# Computed band gaps for crystals of space group Pm that contain sulfur

We computed the band gaps of 8 crystals of space group Pm that contain sulfur at the r2SCAN level in GPAW 26.7.0, and the table gathers the values. The crystal structures had been relaxed with PBEsol before these calculations. The mean atomic mass needs no calculation beyond the formula of each crystal.

```
crystal     mean atomic mass (u)  band gap (eV)
Al2GaInS6                  43.09           1.91
Ga4SeS3                    56.76           2.14
Sn4TeSeS2                  93.19           0.36
In4SeS3                    79.30           1.07
Cu4BiAs3S4                 68.01           0.00
Cd2Hg2Se3S                111.87           0.27
Zn4SeS3                    54.58           2.46
Al4SeS3                    35.38           2.09
```

The band gap is largest for Zn4SeS3 (2.46 eV) and smallest for Cu4BiAs3S4 (0.00 eV). Crystals with a larger band gap tend to have a lower mean atomic mass, though not necessarily without exceptions.

Compare Ga4SeS3 and Al2GaInS6. Ga4SeS3 has the larger band gap, 2.14 eV against 1.91 eV, yet the mean atomic mass of Ga4SeS3, at 56.76 u, is higher than the 43.09 u of Al2GaInS6. Along Al4SeS3 2.09 eV, Ga4SeS3 2.14 eV, In4SeS3 1.07 eV, in which one element moves down its group, the band gap goes up at some steps and down at others.